### Crystals that contain sulfur: effective electron mass, minimum direct gap and formation energy

Listed here are 12 crystals that contain sulfur together with their effective electron mass, minimum direct gap and formation energy. The values were computed with rev-vdW-DF2 in Quantum ESPRESSO. The column for mean atomic mass is obtained from the formula of each crystal and not from the calculations.

```
crystal,mean atomic mass (u),electron mass (mₑ),minimum direct gap (eV),formation energy (eV/atom)
P2S3 (P2_1/c),31.63,1.21,2.1,-0.2487
SiPbS2F2 (Pmn2_1),56.23,1.79,2.2,-1.5299
ZrSn4Se2S8 (P3m1),65.37,0.53,1.0,-0.7040
WMoS4 (P-6m2),68.01,0.58,1.5,-1.0082
WMoS4 (P-3m1),68.01,0.64,1.5,-1.0023
GeBi2Sb2S7 (P3m1),79.88,0.21,0.4,-0.3936
Ge4Te2SeS (P2_1/m),82.09,0.18,0.5,-0.1894
In6TeSe2S3 (Cm),89.22,0.08,0.3,-0.5163
HfPtSe2S2 (Pm),99.27,0.51,0.7,-0.9215
Ge2Bi2Te4S (R3m),122.85,0.20,0.7,-0.1618
Bi6Te3Se4S2 (P-1),134.45,0.13,0.7,-0.3182
Pb8Te3Se4S (Pm),149.27,0.13,0.3,-0.4930
```

A larger effective electron mass mostly goes together with a larger minimum direct gap in this table. GeBi2Sb2S7 and Bi6Te3Se4S2 do not follow the tendency. The effective electron mass is 0.21 mₑ for GeBi2Sb2S7 and 0.13 mₑ for Bi6Te3Se4S2, so larger for GeBi2Sb2S7, while the minimum direct gap of GeBi2Sb2S7 (0.4 eV) is smaller than that of Bi6Te3Se4S2 (0.7 eV). A mean minimum direct gap of 0.5 eV is found for the 5 crystals that contain tellurium, and one of 1.3 eV for the others.

It should be recorded that calculations of this type do not settle whether the crystals can be made, and some have not been made.